The table lists the calculated surface energy and mean nearest-neighbour distance of 12 films with (100) faces that contain sulfur, obtained with PET-MAD-S 1.6 in UPET.

\begin{tabular}{lrrrr}
\hline
crystal & crystal structure & film & surface energy (J/m²) & mean nearest-neighbour distance (Å) \\
\hline
GaAg2BS4(100) & I-4 & 11.0 Å & 0.690 & 2.1220 \\
Ag2S3(100) & Fdd2 & 9.0 Å & 0.390 & 2.2547 \\
CdAg2SiS4(100) & I-42m & 13.8 Å & 0.718 & 2.2594 \\
AlGaS3(100) & C2/m & 15.1 Å & 0.227 & 2.2971 \\
GaInS3(100) & C2/m & 8.0 Å & 0.315 & 2.3488 \\
Lu4S5O(100) & C2 & 9.8 Å & 0.736 & 2.3797 \\
Ag2SnSeS2(100) & Cmc2\_1 & 12.2 Å & 0.176 & 2.4400 \\
CdPbS2(100) & Pmn2\_1 & 5.8 Å & 0.669 & 2.5219 \\
CaMg2Sn2S5(100) & I4/mmm & 4.0 Å & 0.352 & 2.5285 \\
In2TeS(100) & Pmn2\_1 & 6.4 Å & 0.404 & 2.6150 \\
SnPbTeS(100) & Pmmn & 6.5 Å & 0.501 & 2.8516 \\
Pb6Te2SeS3(100) & C2/m & 13.2 Å & 0.273 & 2.8806 \\
\hline
\end{tabular}

The mean nearest-neighbour distance of these crystals shows no clear dependence on their surface energy. Of the crystals listed, Lu4S5O(100) has the highest surface energy (0.736 J/m²) and Ag2SnSeS2(100) the lowest surface energy (0.176 J/m²).